**Results on change in volume per atom and distance to the site's neighbours for point defects in crystals that contain boron**

For 7 point defects in crystals that contain boron, change in volume per atom and distance to the site's neighbours were calculated with MACE at the MACE-MPA-0 level, and the results are collected below.

```
crystal    crystal structure                      defect  change in volume (%)  mean distance to neighbours (Å)
MgTiB2O6                 R-3  Al-doped, cell of 40 atoms                 -0.29                            1.952
GaB5As6                   Cm  Ge-doped, cell of 36 atoms                 -0.22                            2.122
TiB                     Pnma                      25% Hf                  6.34                            2.467
WB2                 P6_3/mmc                     4.17% N                 -0.54                            1.711
B8PN7                     Pm                    6.25% Si                  2.85                            1.713
B2SbAs                   R3m   P-doped, cell of 64 atoms                 -0.38                            2.072
YAl3B4O12                R32  In-doped, cell of 40 atoms                  3.99                            2.131
```

With some exceptions, the crystals whose change in volume per atom is larger also show a larger distance to the site's neighbours. The trend does not hold for B8PN7 with 6.25% Si and P-doped B2SbAs. Although B8PN7 with 6.25% Si has the larger change in volume per atom (2.85 % against -0.38 %), its distance to the site's neighbours is smaller: 1.713 Å against 2.072 Å. Among these crystals, TiB with 25% Hf has the largest change in volume per atom (6.34 %) and WB2 with 4.17% N the smallest (-0.54 %).